The table below lists the mean nearest-neighbour distance, formation energy and band gap of 10 crystals of space group P-1, all calculated at the PBEsol level with the unnamed code.

```
crystal,mean nearest-neighbour distance (Å),formation energy (eV/atom),band gap (eV)
TaNbO5,1.878,-2.795,2.8
Ta2NbWO8,1.998,-2.456,0.0
NbBiO4,1.982,-2.177,2.5
Li4SeSO8,1.672,-1.741,4.4
Zr3HfSi8,2.559,-0.738,0.0
PdPt3Si4,2.423,-0.716,0.0
RuP4,2.210,-0.531,1.1
TaVSe5,2.434,-0.515,0.0
RuSb4,2.631,-0.032,0.0
Si4GeSn,2.392,0.054,0.4
```

The 4 crystals that contain oxygen have a mean band gap of 2.4 eV, the remainder one of 0.2 eV. There is a general tendency for the mean nearest-neighbour distance to be smaller in those crystals whose band gap is larger. Compare Si4GeSn with Ta2NbWO8. With 0.4 eV against 0.0 eV, Si4GeSn has a larger band gap, yet its mean nearest-neighbour distance of 2.392 Å is larger than the 1.998 Å of Ta2NbWO8.